Calculated maximum atomic spin moment and maximum gap near the Fermi level of point defects in crystals that contain silicon

The following table collects calculated values of the maximum atomic spin moment and maximum gap near the Fermi level for 12 point defects in crystals that contain silicon. Each value was obtained with HSE06, as implemented in VASP. Structural relaxation preceded these calculations and was done with PBEsol.

```
crystal	crystal structure	defect	max. spin moment of an atom (μB)	max. gap near the Fermi level (eV)
SiC3	P-4m2	C vacancy (next to 2 C and 2 Si), +1% biaxial strain in the (001) plane, cell of 31 atoms	0.000	0.7
SiSnC2	P3m1	C vacancy (site 4 of 6), cell of 35 atoms	0.002	0.2
Si3Ge3N8	R3	Al-doped, cell of 28 atoms	0.158	3.9
Mg2SiO4	spinel	25% Ga	0.199	5.6
SiGeSn2O8	C2	Sb-doped, cell of 24 atoms	0.235	2.0
Si2GeO6	C2	25% Al	0.248	5.1
Mg2SiGeN4	P2_1	Ga-doped, cell of 32 atoms	0.322	4.0
ZnSiO3	Ibam	25% In	0.367	3.4
Si3N4	I-43d	Si vacancy, cell of 27 atoms	0.521	3.2
Ba2SiO4	Pnma	N-doped, cell of 28 atoms	0.547	2.8
Si3GeO8	C2/m	12.5% N	0.605	2.6
TiSiO4	P321	Ag-doped, cell of 36 atoms	0.817	3.2
```

There is no discernible relation between the maximum gap near the Fermi level and the maximum atomic spin moment in these data. The maximum gap near the Fermi level ranges from 0.2 eV for the C vacancy in SiSnC2 to 5.6 eV for Mg2SiO4 with 25% Ga.